Properties of crystals that contain arsenic: mean nearest-neighbour distance and density

Using VASP, the mean nearest-neighbour distance and density of 12 crystals that contain arsenic were calculated with PBEsol. The results are tabulated below. Values of mean atomic mass are taken from the formula and were not calculated.

| crystal | structure | mean atomic mass (u) | mean nearest-neighbour distance (Å) | density (g/cm³) |
|---|---|---|---|---|
| Mg2AsO5 | Pnnm | 25.44 | 1.81 | 3.19 |
| Al3Ga4BAs4N4 | P3m1 | 45.40 | 1.96 | 4.85 |
| Al3BAs4 | P3m1 | 48.93 | 2.31 | 3.94 |
| Al2InAsP4 | P3m1 | 45.95 | 2.39 | 3.47 |
| Al4GaAs4P | I-4 | 50.83 | 2.42 | 3.77 |
| Ba2Zn3As2O2 | I4/mmm | 72.52 | 2.44 | 6.38 |
| Al2Ga3As5 | I-4m2 | 63.77 | 2.45 | 4.65 |
| Sc2In2As3N | I4/mmm | 69.79 | 2.47 | 5.96 |
| Mg5ZnBiAsP2 | Amm2 | 53.28 | 2.51 | 3.78 |
| GaInSbAs | P2 | 95.31 | 2.58 | 5.57 |
| Al7InAs8 | P-3m1 | 56.44 | 2.62 | 5.01 |
| SrZn2SbAs | P3m1 | 83.01 | 2.71 | 5.71 |

Where the mean nearest-neighbour distance is larger, the mean atomic mass is usually higher too. Not all crystals follow this pattern. For Mg5ZnBiAsP2, the mean nearest-neighbour distance is 2.51 Å and thus larger than the 2.44 Å of Ba2Zn3As2O2, while the mean atomic mass of Mg5ZnBiAsP2 (53.28 u) is lower than that of Ba2Zn3As2O2 (72.52 u). A second departure is seen between Al7InAs8 and Sc2In2As3N. The mean nearest-neighbour distance is larger for Al7InAs8 (2.62 Å) than for Sc2In2As3N (2.47 Å), whereas the mean atomic mass is lower for Al7InAs8 (56.44 u) than for Sc2In2As3N (69.79 u). Of the listed crystals, SrZn2SbAs has the largest mean nearest-neighbour distance, at 2.71 Å, and Mg2AsO5 the smallest, at 1.81 Å.